For this exercise I calculated the net spin moment per atom and band gap of 8 crystals that contain carbon with HSE06, running VASP, and collected the results in the table below. For the structures themselves I relied on a prior relaxation with PBEsol. The mean atomic mass in the table is not a result of the calculations. It follows from the formula alone.

```
crystal    structure  net moment per atom (μB)  mean atomic mass (u)  band gap (eV)
NiCN2           Cmcm                       0.0                 24.68           3.22
MnCN2          P-6m2                       0.0                 23.74           2.65
Na3MnPCO7     P2_1/m                       0.4                 21.45           4.48
FeSe3C          R-3c                       0.4                 60.95           0.00
Mn2FeC6N6      P-31m                       0.7                 21.46           4.53
SmB5C           P4mm                       0.8                 30.92           0.00
GdCN2F          Cmcm                       1.4                 43.25           3.86
Gd4BiSbC4     P4/mmm                       2.7                100.78           0.00
```

A mean band gap of 3.89 eV holds for the 3 crystals that contain manganese, and one of 1.42 eV for all others. Crystals with a larger band gap mostly have a lower mean atomic mass. Not every pair fits. The mean atomic mass of GdCN2F is higher than that of MnCN2 (43.25 u against 23.74 u), although the band gap of GdCN2F is larger (3.86 eV against 2.65 eV).